Young's modulus, density, effective electron mass and volume per atom for a set of crystals that contain bromine

We calculated the Young's modulus, density, effective electron mass and volume per atom of 7 crystals that contain bromine. The method was PBEsol, and the program was GPAW.

```
crystal            structure  Young's modulus (GPa)  density (g/cm³)  electron mass (mₑ)  volume per atom (Å³)
CuBr             zinc blende                     34             5.39                 0.1                 22.09
Cu4Br3Cl               P-43m                     33             5.18                 0.1                 21.21
Cs3I2Br               P4/mmm                     20             4.68                 0.3                 43.34
RbCdBr3     cubic perovskite                     33             4.49                 0.2                 32.38
CsBa2AsBr2             P-6m2                     29             4.46                 0.3                 39.82
RbPbBr3     cubic perovskite                     22             4.41                 0.2                 40.06
CsPbBrCl2             P4/mmm                     26             4.39                 0.2                 37.12
```

The Young's modulus ranges from 20 GPa for Cs3I2Br to 34 GPa for CuBr. In most cases, a crystal with a larger volume per atom has a lower Young's modulus. This is a tendency, not a law. Cu4Br3Cl and CuBr are a counterexample. With 22.09 Å³ against 21.21 Å³, CuBr has the larger volume per atom. But its Young's modulus is higher: 34 GPa, against 33 GPa for Cu4Br3Cl. Group the crystals that contain caesium. There are 3 of them, with a mean Young's modulus of 25 GPa. The others average 30 GPa.